The table lists the formation energy, density of states near the Fermi level and volume per atom of 8 crystals of three elements, calculated with r2SCAN in VASP. The mean atomic mass in the table is not a calculated result but follows directly from the formula.

```
crystal     structure  formation energy (eV/atom)  mean atomic mass (u)  DOS within 0.2 eV of the Fermi level (states/eV per atom)  volume per atom (Å³)
InAuBi   half-Heusler                      -0.067                 173.6                                                       0.58                 26.65
Au4BrN          I-4m2                       0.551                 147.0                                                       0.15                 19.13
HfRhGe          P-62m                      -0.935                 118.0                                                       0.58                 16.25
CuIrMo2          P4mm                       0.144                 111.9                                                       1.17                 14.44
HfTa2C3         P-3m1                      -0.907                  96.1                                                       0.25                 11.53
Ru3CN2           Amm2                       0.621                  57.2                                                       0.60                 10.68
HfTi3C4          Pmmm                      -0.193                  46.3                                                       0.25                 11.34
Al4CuRh          C2/m                      -0.446                  45.7                                                       0.28                 14.01
```

As a tendency, the volume per atom increases with the mean atomic mass, so crystals with a higher mean atomic mass mostly show a larger volume per atom. The tendency does not hold for Ru3CN2 and Al4CuRh. Although the mean atomic mass of Ru3CN2 is higher (57.2 u against 45.7 u), its volume per atom is smaller (10.68 Å³ against 14.01 Å³). InAuBi has the largest volume per atom in the table, 26.65 Å³, and Ru3CN2 has the smallest, 10.68 Å³. Grouping the crystals shows that the 3 which contain carbon reach a mean volume per atom of 11.18 Å³, against 18.10 Å³ for the others.